# Tabulated formation energy, volume per atom and density of crystals of space group Amm2 that contain arsenic

The following table contains calculated values of the formation energy, volume per atom and density for 9 crystals of space group Amm2 that contain arsenic. The calculations were performed in VASP with r2SCAN. The mean atomic mass is not a calculated result. It follows directly from the chemical formula.

```
crystal       mean atomic mass (u)  formation energy (eV/atom)  volume per atom (Å³)  density (g/cm³)
Li6SbAs                         30                       -0.77                17.931              2.8
Al4As3P                         45                       -0.66                22.236              3.4
K4Ag2AsP                        60                       -0.47                28.929              3.4
B8SbAsP6                        29                       -0.29                12.576              3.9
Al3GaSb3As                      74                       -0.29                27.774              4.4
AlIn2BSb2As2                    83                       -0.02                25.923              5.3
AlGa3BiAs3                      84                       -0.33                24.919              5.6
Ga3InAsN3                       55                       -0.30                14.955              6.1
KHf2AsO6                        57                       -2.84                13.748              6.8
```

As a rule, though not without exceptions, the crystals with the higher mean atomic mass are also those with the larger volume per atom. The tendency is not followed by AlGa3BiAs3 and K4Ag2AsP. Here AlGa3BiAs3 has the higher mean atomic mass, 84 u compared with 60 u, while its volume per atom of 24.919 Å³ is smaller than the value of 28.929 Å³ for K4Ag2AsP. The volume per atom ranges from 12.576 Å³ for B8SbAsP6 to 28.929 Å³ for K4Ag2AsP.